## Table of crystals that contain titanium with formation energy, density and mean nearest-neighbour distance

The table holds 12 crystals that contain titanium. It lists their formation energy, density and mean nearest-neighbour distance. VASP was used to compute these with PBEsol. The mean atomic mass is not a calculated result. It follows from the formula. Not all of these crystals are known to be makeable. Calculations like these cannot decide that. Some exist only on paper.

<table>
<tr><th>crystal</th><th>structure</th><th>formation energy (eV/atom)</th><th>mean atomic mass (u)</th><th>density (g/cm³)</th><th>mean nearest-neighbour distance (Å)</th></tr>
<tr><td>ZrHf2TiO8</td><td>Amm2</td><td>-3.443</td><td>52</td><td>8.13</td><td>2.00</td></tr>
<tr><td>CaZrTiPbO6</td><td>P4mm</td><td>-2.874</td><td>48</td><td>6.15</td><td>2.05</td></tr>
<tr><td>Ti2VWS8</td><td>Cmm2</td><td>-0.938</td><td>49</td><td>4.48</td><td>2.32</td></tr>
<tr><td>ZrTi6PtSi8</td><td>Pm</td><td>-0.766</td><td>50</td><td>5.57</td><td>2.48</td></tr>
<tr><td>Ti5NiSi2B</td><td>Amm2</td><td>-0.683</td><td>41</td><td>5.00</td><td>2.38</td></tr>
<tr><td>ZrTi7Si8</td><td>Amm2</td><td>-0.609</td><td>41</td><td>4.59</td><td>2.59</td></tr>
<tr><td>ScTiIr4</td><td>F-43m</td><td>-0.534</td><td>144</td><td>14.91</td><td>2.72</td></tr>
<tr><td>TiWC2</td><td>R-3m</td><td>-0.515</td><td>64</td><td>10.59</td><td>2.15</td></tr>
<tr><td>TiVNiGe</td><td>Pmn2_1</td><td>-0.375</td><td>58</td><td>7.15</td><td>2.50</td></tr>
<tr><td>TiTaVGe3</td><td>Imm2</td><td>-0.148</td><td>83</td><td>8.32</td><td>2.52</td></tr>
<tr><td>TiNbCu</td><td>P4/nmm</td><td>-0.086</td><td>68</td><td>7.51</td><td>2.66</td></tr>
<tr><td>Ti2TaVMo2</td><td>Imm2</td><td>0.098</td><td>87</td><td>8.99</td><td>2.69</td></tr>
</table>

The formation energy mostly grows with the mean nearest-neighbour distance. A few crystals may break this pattern. ZrTi6PtSi8 and TiWC2 go against this tendency. ZrTi6PtSi8 has the larger mean nearest-neighbour distance, 2.48 Å against 2.15 Å. Yet its formation energy is lower, -0.766 eV/atom against -0.515 eV/atom. Compare also ScTiIr4 with TiTaVGe3. The mean nearest-neighbour distance is larger for ScTiIr4, at 2.72 Å against 2.52 Å. The formation energy does not follow. For ScTiIr4 it is -0.534 eV/atom, and for TiTaVGe3 it is -0.148 eV/atom, so it is lower for ScTiIr4.